**Table of volume per atom and formation energy for crystals of space group Pnma**

Calculated values of volume per atom and formation energy for 16 crystals of space group Pnma follow. Method: PBE, program: VASP 6.6.1. The mean atomic mass is not a calculated result. It follows from the formula.

```
crystal    volume per atom (Å³)  mean atomic mass (u)  formation energy (eV/atom)
ZrPtSi                     16.5                   105                      -1.173
LiMgP                      15.9                    21                      -0.713
HoMnSi                     18.1                    83                      -0.544
LuCoNi4Pb                  14.5                    97                      -0.175
Sc2CrAsP                   17.6                    50                      -0.902
CaHfTe3                    31.1                   120                      -1.059
TbMgCo                     19.8                    81                      -0.111
SmCrS3                     18.6                    60                      -1.692
ErGaNi                     17.6                    99                      -0.656
CrAgSi                     15.5                    63                       0.194
HfFeSn                     18.1                   118                      -0.216
CaF2                       12.9                    26                      -3.879
ZrNiSi                     15.0                    59                      -0.922
PrNi2Hg                    19.6                   115                      -0.173
Ca2Sn                      32.0                    66                      -0.652
BaSrNi4                    17.8                    77                       0.087
```

The mean atomic mass and the formation energy do not follow each other in any clear way here. Densities calculated with PBE are usually slightly too low, because the volumes come out slightly larger than measured.